Calculated maximum zone-centre phonon frequency without LO shift, formation energy and minimum optical phonon frequency of crystals that contain zinc

Table below has 6 crystals that contain zinc. Columns: maximum zone-centre phonon frequency without LO shift, formation energy and minimum optical phonon frequency. All values calculated with PET-OMat-S in UPET.

\begin{tabular}{lrrr}
\hline
crystal & max. phonon at Γ, no LO shift (cm⁻¹) & formation energy (eV/atom) & min. optical phonon at Γ (cm⁻¹) \\
\hline
ZnAg3 (Cmmm) & 180.1 & -0.035 & 30.60 \\
Zn2Sn2TeSe3 (Pmmm) & 134.9 & -0.290 & -86.97 \\
Zr2Zn5Pd5 (Cm) & 307.9 & -0.431 & -58.29 \\
ZnCd4Te3S2 (R3m) & 269.9 & -0.502 & 21.89 \\
Ca2ZnAs2 (I4/mmm) & 319.5 & -0.829 & 38.93 \\
Mg3ZnSe4 (R-3m) & 319.9 & -1.016 & 37.32 \\
\hline
\end{tabular}

As maximum zone-centre phonon frequency without LO shift goes up, formation energy mostly goes down. A few rows do not fit. One case that does not fit: ZnAg3 against Zn2Sn2TeSe3. The maximum zone-centre phonon frequency without LO shift of ZnAg3 is higher (180.1 cm⁻¹ against 134.9 cm⁻¹). Its formation energy is higher (-0.035 eV/atom against -0.290 eV/atom). The formation energy of ZnAg3 is the highest here, -0.035 eV/atom. That of Mg3ZnSe4 is the lowest, -1.016 eV/atom. In the phonon table, a negative frequency stands for an imaginary one. Such a mode means the structure is unstable as given.